## Single layers compared by minimum direct gap and ionisation energy

We report here the minimum direct gap and ionisation energy of 11 single layers. Each value comes from a rev-vdW-DF2 calculation run in CP2K. The crystal structures used here had been relaxed beforehand with r2SCAN+D3(BJ).

| crystal | minimum direct gap (eV) | ionisation energy (eV) |
|---|---|---|
| CdMoTeO6 | 3.36 | 8.16 |
| HfSn3S8 | 0.91 | 7.13 |
| HfS2 | 2.14 | 6.61 |
| Hf4TiSnS12 | 0.54 | 6.61 |
| ZrHf3Se3S5 | 0.89 | 6.15 |
| Ga3In3Se4S2 | 1.74 | 5.91 |
| MoSeS | 1.56 | 5.76 |
| BaSnF4 | 4.54 | 5.71 |
| WMo2Se6 | 1.49 | 5.39 |
| WMoSe4 | 1.50 | 5.38 |
| TiGeTe6 | 0.50 | 4.99 |

Comparing the minimum direct gap with the ionisation energy across the table reveals no consistent pattern. At the upper end of the minimum direct gap column stands BaSnF4 with 4.54 eV. At the lower end stands TiGeTe6 with 0.50 eV.